## Crystals of space group Pc: calculated shear modulus and minimum optical phonon frequency

Listed below are the shear modulus and minimum optical phonon frequency of 11 crystals of space group Pc. All values were calculated at the PET-OMAD-S level, with UPET used throughout.

\begin{tabular}{lrr}
\hline
crystal & shear modulus (GPa) & min. optical phonon at Γ (cm⁻¹) \\
\hline
TaNbN2 & 194.12 & 151 \\
VMo3C2 & 135.91 & 141 \\
Os2P2NCl & 123.05 & 124 \\
TaNbP2 & 101.16 & 122 \\
HfWO4 & 88.73 & 126 \\
TaNbSb2 & 65.39 & 70 \\
TaNbBi2 & 42.61 & 42 \\
ZnSe2C2 & 40.01 & 95 \\
HfTiS4 & 37.59 & 67 \\
CdSe2C2 & 29.04 & 80 \\
La2ZnPd2Sn & 19.41 & 47 \\
\hline
\end{tabular}

A tendency is observed for the shear modulus to be higher where the minimum optical phonon frequency is higher. A departure from this tendency is seen for CdSe2C2 and TaNbBi2. Although the minimum optical phonon frequency of CdSe2C2 (80 cm⁻¹) is higher than that of TaNbBi2 (42 cm⁻¹), its shear modulus is lower, at 29.04 GPa against 42.61 GPa. Of all entries, TaNbN2 has the highest shear modulus and La2ZnPd2Sn the lowest, with 194.12 GPa and 19.41 GPa respectively.